Using PBEsol in VASP, we calculate the effective hole mass, Debye temperature and longitudinal speed of sound for each of 11 crystals of space group Cm that contain sulfur. The table shows the values.

| crystal | hole mass (mₑ) | elastic Debye temperature (K) | longitudinal speed of sound (km/s) |
|---|---|---|---|
| Y2Tl2Te3S | 0.387 | 189.93 | 3.12 |
| Cd4Te3S | 0.147 | 166.86 | 3.34 |
| ZnIn2Se3S | 0.277 | 224.47 | 3.60 |
| CuAg2SeC3S2N3 | 0.627 | 201.73 | 3.87 |
| Cd3HgS4 | 0.223 | 199.85 | 3.88 |
| ZnIn2SeS3 | 0.369 | 250.17 | 3.93 |
| Mg4Te3S | 0.495 | 199.26 | 3.96 |
| MgCdSeS | 0.425 | 224.48 | 4.30 |
| Mg2TeS | 0.497 | 225.32 | 4.33 |
| Na2In2SeS3 | 0.751 | 307.37 | 4.48 |
| CaMg2CdS4 | 1.612 | 235.01 | 4.96 |

In most cases, a higher longitudinal speed of sound goes with a larger effective hole mass. Cd3HgS4 and Y2Tl2Te3S go against this tendency. The longitudinal speed of sound of Cd3HgS4 is higher (3.88 km/s against 3.12 km/s), yet its effective hole mass is smaller (0.223 mₑ against 0.387 mₑ).